**Point defects in crystals that contain chromium and their calculated defect formation energy and maximum shift of a host atom**

Calculated values of defect formation energy and maximum shift of a host atom are given below for 9 point defects in crystals that contain chromium. All were obtained with PET-OMat-S using UPET 0.3.1.

| crystal | crystal structure | defect | defect formation energy (eV) | max. shift of a host atom (Å) |
|---|---|---|---|---|
| Cr6InSi | Pm-3 | Si-on-In antisite, cell of 32 atoms | -3.10 | 0.11 |
| ZrTiCrN3 | P3m1 | Ti-on-Cr antisite, cell of 24 atoms | -2.35 | 0.04 |
| TiCrC2 | R-3m | Ti-on-Cr antisite, cell of 28 atoms | -1.89 | 0.08 |
| CrW2MoN4 | P3m1 | W vacancy (site 1 of 2), cell of 31 atoms | 0.43 | 0.26 |
| Cr2AlC | P6_3/mmc | Cr-on-Al antisite, cell of 32 atoms | 1.08 | 0.02 |
| NbCr2 | cubic Laves | Cr-on-Nb antisite, cell of 24 atoms | 1.29 | 0.03 |
| CrAuS2 | R-3m | S vacancy, cell of 31 atoms | 2.15 | 1.82 |
| Cr4Se3S3 | R3 | Cr vacancy (site 1 of 4), cell of 29 atoms | 2.17 | 0.17 |
| NaCrS2 | R-3m | S vacancy, cell of 27 atoms | 2.85 | 0.09 |

The largest maximum shift of a host atom in the table is found for the S vacancy in CrAuS2 (1.82 Å), the smallest for the Cr-on-Al antisite in Cr2AlC (0.02 Å). For these crystals, the maximum shift of a host atom cannot be judged from the defect formation energy, as no clear trend is seen. For the 3 crystals that contain sulfur, the maximum shift of a host atom averages 0.69 Å, whereas the remaining crystals average 0.09 Å.